The table below lists the minimum direct gaps of 11 crystals of space group Amm2, calculated with HSE06 in VASP. Before these calculations, each structure was relaxed with PBEsol. A note on the mass column. No calculation is needed for it. It comes from the chemical formula alone.

| crystal | mean atomic mass (u) | minimum direct gap (eV) |
|---|---|---|
| KYHf2O6 | 58.10 | 6.2 |
| ZnBe3O4 | 19.55 | 5.5 |
| BaCaTi2O6 | 36.91 | 3.9 |
| HfTiPb2O6 | 73.68 | 3.8 |
| HfTiGe2O6 | 46.76 | 3.6 |
| ZrTiPb2O6 | 64.95 | 3.3 |
| K2TaNbO6 | 44.80 | 3.2 |
| HfTiSn2O6 | 55.98 | 3.0 |
| MgCd3Se2S2 | 72.95 | 2.2 |
| NaNbS3 | 42.42 | 1.5 |
| Si3Ge4Sn | 61.69 | 0.7 |

Start with the extremes. KYHf2O6 has the largest minimum direct gap in the table, at 6.2 eV. Si3Ge4Sn has the smallest, at 0.7 eV. Look at the mean atomic mass and minimum direct gap columns side by side. No clear trend appears in this set. Compare two groups. Group one: the 8 crystals that contain oxygen, with a mean minimum direct gap of 4.1 eV. Group two: the rest, with 1.5 eV. Here is a series: HfTiGe2O6 3.6 eV, HfTiSn2O6 3.0 eV, HfTiPb2O6 3.8 eV. Going down the group, the minimum direct gap goes up at some steps and down at others.